Calculations with PBEsol in VASP 6.6.1 were carried out for 10 crystals of space group P-4m2, and the resulting band gap and birefringence are collected below. The column of mean atomic mass is derived from the chemical formula alone.

```
crystal        band gap (eV)  birefringence, extraordinary less ordinary index  mean atomic mass (u)
Ti3SiO8                3.387                                            -0.003                 24.97
Na2MgS2                2.748                                            -0.099                 26.88
ZrTiO4                 2.369                                            -0.318                 33.85
ZnBeS2                 2.936                                             0.024                 34.63
MgZnS2                 2.550                                            -0.034                 38.45
Lu2TaNbSi4O16          2.844                                             0.086                 41.34
Na2MgSe2               2.226                                            -0.117                 45.65
ScTaO4                 2.490                                            -0.283                 48.32
Hf3TiO8                2.324                                            -0.220                 59.28
Ca4Te3Se               2.286                                            -0.045                 77.76
```

- On the whole, the band gap is larger where the birefringence is higher, although the tendency is not strict.
- One departure from this is found for Na2MgSe2 compared with ZrTiO4. The birefringence is higher for Na2MgSe2 (-0.117 against -0.318), but the band gap is smaller (2.226 eV against 2.369 eV).
- A further exception is found for Ca4Te3Se and ScTaO4: Ca4Te3Se has the higher birefringence (-0.045 against -0.283), yet its band gap is smaller (2.286 eV against 2.490 eV).
- Values of the birefringence range from -0.318 for ZrTiO4 to 0.086 for Lu2TaNbSi4O16.